## Results for boron interstitials: calculated defect formation energy and maximum shift of a host atom

Listed below are the defect formation energy and maximum shift of a host atom of 9 boron interstitials, as obtained from calculations at the PET-OMat-S level with UPET.

\begin{tabular}{lrrrr}
\hline
crystal & crystal structure & defect & defect formation energy (eV) & max. shift of a host atom (Å) \\
\hline
BaB6 & Pm-3m & B interstitial, cell of 29 atoms & 3.6 & 0.75 \\
HfTi2CN2 & P3m1 & B interstitial, cell of 25 atoms & 3.0 & 0.48 \\
LiBC5 & Amm2 & B interstitial, cell of 29 atoms & 3.5 & 0.44 \\
TiNi & P2\_1/m & B interstitial, −1.5\% biaxial strain in the (010) plane, cell of 25 atoms & -0.1 & 0.33 \\
IrO2 & P4\_2/mnm & B interstitial, cell of 25 atoms & 0.0 & 0.33 \\
WSiGe & I4mm & B interstitial, cell of 28 atoms & 2.8 & 0.27 \\
Ir & hcp & B interstitial, cell of 37 atoms & 1.2 & 0.13 \\
Pt & fcc & B interstitial, cell of 28 atoms & -0.5 & 0.10 \\
TaNbC & P3m1 & B interstitial, cell of 28 atoms & -0.3 & 0.08 \\
\hline
\end{tabular}

Among the crystals in the table, the B interstitial in BaB6 has the highest defect formation energy, at 3.6 eV, and the B interstitial in Pt has the lowest defect formation energy, at -0.5 eV. For most pairs of crystals in the table, the one with the higher defect formation energy also has the larger maximum shift of a host atom. The B interstitial in Ir and the B interstitial in TiNi go against this tendency. The B interstitial in Ir has the higher defect formation energy of the two (1.2 eV against -0.1 eV). Yet its maximum shift of a host atom is smaller: 0.13 Å against 0.33 Å.